## Distance to the site's neighbours, change in volume per atom and substitution energy computed for antimony-doped crystals

The distance to the site's neighbours, change in volume per atom and substitution energy given here for 11 antimony-doped crystals are results of r2SCAN+rVV10 calculations carried out with the unnamed plane-wave code.

| crystal | crystal structure | defect | mean distance to neighbours (Å) | change in volume (%) | substitution energy (eV) |
|---|---|---|---|---|---|
| Ge2As2Te5 | P-3m1 | Sb-doped, cell of 36 atoms | 3.025 | 0.710 | 0.4 |
| GeSnBi4Te8 | C2/m | Sb-doped, cell of 28 atoms | 3.010 | -1.532 | 0.8 |
| Pb6Te2Se3S | P3m1 | Sb-doped, cell of 36 atoms | 2.936 | -0.506 | 1.8 |
| NbMoTe2Se2 | P-6m2 | Sb-doped, cell of 24 atoms | 2.772 | 3.491 | 3.5 |
| PtS | P4_2/m | Sb-doped, cell of 32 atoms | 2.627 | 3.095 | 1.5 |
| Si2Ge3Sn | Cm | Sb-doped, cell of 36 atoms | 2.608 | 1.229 | 0.9 |
| NiSi2 | fluorite | Sb-doped, cell of 24 atoms | 2.455 | 4.416 | 2.0 |
| AlN | zinc blende | Sb-doped, cell of 54 atoms | 2.189 | 2.591 | 8.0 |
| PbO | P6_3mc | Sb-doped, cell of 32 atoms | 2.072 | -1.353 | 0.8 |
| PbO2 | Pbcn | Sb-doped, cell of 24 atoms | 2.015 | -0.509 | -2.6 |
| ZrSiO4 | I4_1/amd | Sb-doped, cell of 36 atoms | 1.915 | 4.211 | 8.5 |

The substitution energy ranges from -2.6 eV for Sb-doped PbO2 to 8.5 eV for Sb-doped ZrSiO4. The substitution energy mostly increases along with the change in volume per atom. An exception is Sb-doped Si2Ge3Sn: its change in volume per atom is larger than that of Sb-doped Pb6Te2Se3S (1.229 % against -0.506 %), yet its substitution energy is lower (0.9 eV against 1.8 eV). The tendency is likewise not followed by Sb-doped NiSi2 when compared with Sb-doped AlN. With 4.416 % against 2.591 %, the change in volume per atom of Sb-doped NiSi2 is larger, while its substitution energy of 2.0 eV is lower than the substitution energy of 8.0 eV found for Sb-doped AlN. Averaged over the 3 crystals that contain lead, the substitution energy is 0.0 eV. Over the other crystals it is 3.2 eV.

Only neutral defects are considered, and the pure elements serve as the source and sink of the exchanged atoms.